## Values of band gaps for a set of crystals of space group P6_3mc

We calculated the band gaps of 7 crystals of space group P6_3mc with HSEsol, using VASP, and the results are collected in the table. A note on structures. These were relaxed with PBE+D3(BJ) before the calculations here. Do not count the mean atomic mass among the results. You can work it out from the formula.

\begin{tabular}{lrr}
\hline
crystal & mean atomic mass (u) & band gap (eV) \\
\hline
SnO2 & 50 & 3.079 \\
SnS2 & 61 & 1.858 \\
GaInS2 & 62 & 1.807 \\
GaInSe2 & 86 & 1.123 \\
WTeSe & 130 & 1.076 \\
SnSe2 & 92 & 0.720 \\
SnTe2 & 125 & 0.000 \\
\hline
\end{tabular}

Start with the extremes. SnO2 has the largest band gap in the table, at 3.079 eV. SnTe2 has the smallest, at 0.000 eV. A rough rule holds in this set. A higher mean atomic mass tends to come with a smaller band gap. Treat it as a tendency only. Not every pair follows the trend. For WTeSe the mean atomic mass is 130 u and the band gap is 1.076 eV. For SnSe2 they are 92 u and 0.720 eV. So WTeSe has the higher mean atomic mass, but its band gap is larger. In the series SnO2 3.079 eV, SnS2 1.858 eV, SnSe2 0.720 eV, SnTe2 0.000 eV, one element moves down its group. With each step the band gap gets smaller.